Using VASP with PBE+D3(BJ), I obtained the electron affinity and band gap of 10 films with (100) faces that contain oxygen, listed in the table below. The structures used here are those obtained from an earlier relaxation with PBE.

| crystal | crystal structure | film | electron affinity (eV) | band gap (eV) |
|---|---|---|---|---|
| ZnSnO3(100) | C2/m | 19.0 Å | 5.5 | 0.54 |
| LaAgSO(100) | P4/nmm | 16.4 Å | 2.9 | 1.12 |
| CsNa2BO3(100) | Pmmn | 5.9 Å | 1.1 | 1.62 |
| GeSnO4(100) | P-42_1m | 7.0 Å | 6.3 | 1.69 |
| SnO2(100) | rutile | 4.8 Å | 6.3 | 1.77 |
| SnSiO4(100) | P-42_1m | 9.1 Å | 5.5 | 1.82 |
| SiGeO4(100) | Cmmm | 12.3 Å | 5.5 | 2.58 |
| MgSiO3(100) | C2/m | 20.8 Å | 3.4 | 3.14 |
| LaAlO3(100) | I4/mcm | 8.1 Å | 2.4 | 3.67 |
| AlPO4(100) | I-4 | 10.2 Å | 4.6 | 3.80 |

The band gap ranges from 0.54 eV for ZnSnO3(100) to 3.80 eV for AlPO4(100). In this table I see no clear relation between the electron affinity and the band gap. The mean band gap is 1.46 eV among the 4 crystals that contain tin and 2.66 eV among the others.